# Maximum atomic spin moment and band gap calculated for crystals that contain sodium

Listed here are 6 crystals that contain sodium together with their maximum atomic spin moment and band gap, which were obtained from SCAN calculations in VASP 6.6.1. Prior to computing the properties, each structure was relaxed with PBE. No calculation is involved in the mean atomic mass, which follows from the composition given by the formula.

```
crystal,mean atomic mass (u),max. spin moment of an atom (μB),band gap (eV)
NaMn2HO5 (Cm),23.76,2.92,0.00
NaCrTeS4 (P2/m),47.26,2.87,1.00
NaFeO2 (C2/m),27.71,4.08,0.94
Na2CuF4 (P2_1/c),26.50,0.77,2.11
Na2Ti3Cl8 (R-3m),36.40,1.66,0.00
NaCoO2 (Pmmn),28.48,1.84,0.49
```

No clear relation between the maximum atomic spin moment and the band gap is apparent in this table. Averaged over the 3 entries that contain oxygen, the maximum atomic spin moment is 2.95 μB, whereas the remaining crystals average 1.77 μB. Despite nearly equal maximum atomic spin moment (2.92 μB for NaMn2HO5, 2.87 μB for NaCrTeS4), these two crystals differ clearly in band gap (0.00 eV and 1.00 eV).